This table lists 15 selenium vacancies together with their maximum shift of a host atom, defect formation energy and outward shift of the neighbours, each computed with PET-OMat-S+D3(BJ) as implemented in UPET.

```
crystal      crystal structure                                      defect  max. shift of a host atom (Å)  defect formation energy (eV)  mean outward shift of neighbours (Å)
CdHgTeSe                  P3m1                Se vacancy, cell of 35 atoms                            2.0                           1.6                                  −0.2
TiHg4GeSe8                  C2  Se vacancy (site 3 of 4), cell of 27 atoms                            1.0                           1.7                                  −0.6
GaCuHg2Se4               I-42m                Se vacancy, cell of 31 atoms                            0.9                           1.8                                  −0.3
CuBiSeO                 P4/nmm                Se vacancy, cell of 31 atoms                            0.3                           2.6                                  −0.3
Cd2SeS                   P-4m2                Se vacancy, cell of 31 atoms                            0.4                           2.7                                  −0.4
Ga2TeSe                  P-6m2                Se vacancy, cell of 31 atoms                            0.5                           3.0                                  −0.2
Al8Se5S3                  P3m1  Se vacancy (site 5 of 5), cell of 47 atoms                            0.3                           3.1                                  −0.3
HfSeS                     P3m1                Se vacancy, cell of 26 atoms                            0.3                           3.1                                   0.3
W2Se3S                    C2/m  Se vacancy (site 3 of 3), cell of 23 atoms                            0.1                           3.2                                   0.0
Mo4Se7S                     Pm  Se vacancy (site 2 of 7), cell of 23 atoms                            0.1                           3.2                                   0.0
W2Mo2Se7S                 P3m1  Se vacancy (site 4 of 7), cell of 35 atoms                            0.1                           3.4                                  −0.1
WMoTeSe3                  P3m1  Se vacancy (site 2 of 6), cell of 35 atoms                            0.1                           3.4                                   0.0
MgZn6Te2Se5                R3m  Se vacancy (site 1 of 5), cell of 41 atoms                            0.9                           3.6                                  −0.1
Hf4TeSe6S                   Pm  Se vacancy (site 1 of 6), cell of 23 atoms                            0.1                           3.7                                   0.1
ZrHf3Se8                  P2/m  Se vacancy (site 4 of 4), cell of 23 atoms                            0.1                           3.7                                   0.0
```

On the whole, the data show an inverse tendency, with a smaller maximum shift of a host atom mostly found alongside a higher defect formation energy. Comparing the Se vacancy in MgZn6Te2Se5 with the Se vacancy in CuBiSeO illustrates a departure from the trend. With a defect formation energy of 3.6 eV against 2.6 eV, the Se vacancy in MgZn6Te2Se5 might be expected to follow the pattern, yet its maximum shift of a host atom of 0.9 Å is larger than the 0.3 Å found for the Se vacancy in CuBiSeO.